### Calculated minimum direct gaps for crystals that contain gallium

The table below lists minimum direct gaps for 15 crystals that contain gallium, calculated with HSE06 in VASP 6.6.1. The structures used here come from earlier relaxations with PBEsol. The mean atomic mass column comes from the formulas, not from the calculations.

```
crystal               mean atomic mass (u)  minimum direct gap (eV)
ScGaN2O8 (P-4)                        22.6                     6.11
Mg2Sc2AlGaO8 (Pm)                     25.9                     5.46
ScAlGaInO6 (R3)                       35.2                     4.83
ScGaN2 (R-3m)                         35.7                     4.28
LiGaSe2 (I-42d)                       58.7                     3.22
Ga2S3 (Cc)                            47.1                     3.02
Sr2VGaO6 (Fm-3m)                      39.2                     2.91
LiGaC (half-Heusler)                  29.6                     2.64
Al2Ga2InP5 (I-4m2)                    46.3                     2.08
Ga2AsP (R3m)                          61.3                     1.91
MgTiGaIr (F-43m)                      83.5                     1.78
GaIn2As2P (Cm)                        80.0                     1.00
Ga5InAs5P (P3m1)                      72.4                     0.93
Al2GaSbAs2 (P3m1)                     65.9                     0.69
Al2Ga2Sb3P (P3m1)                     73.7                     0.62
```

Of all entries, ScGaN2O8 shows the largest minimum direct gap (6.11 eV) and Al2Ga2Sb3P the smallest (0.62 eV). Crystals with a higher mean atomic mass tend to have a smaller minimum direct gap, though not in every case.

The tendency does not hold for LiGaSe2 and LiGaC. Although LiGaSe2 has the higher mean atomic mass, 58.7 u compared with 29.6 u, its minimum direct gap of 3.22 eV is larger than the 2.64 eV of LiGaC. MgTiGaIr likewise does not follow the pattern when set beside Al2GaSbAs2. With 83.5 u against 65.9 u, its mean atomic mass is higher, while its minimum direct gap is larger: 1.78 eV for MgTiGaIr and 0.69 eV for Al2GaSbAs2. Averaged over the 4 crystals that contain scandium, the minimum direct gap is 5.17 eV. For the rest it is 1.89 eV. Calculations of this kind do not show whether all of these crystals can be made. Some of them exist only on paper.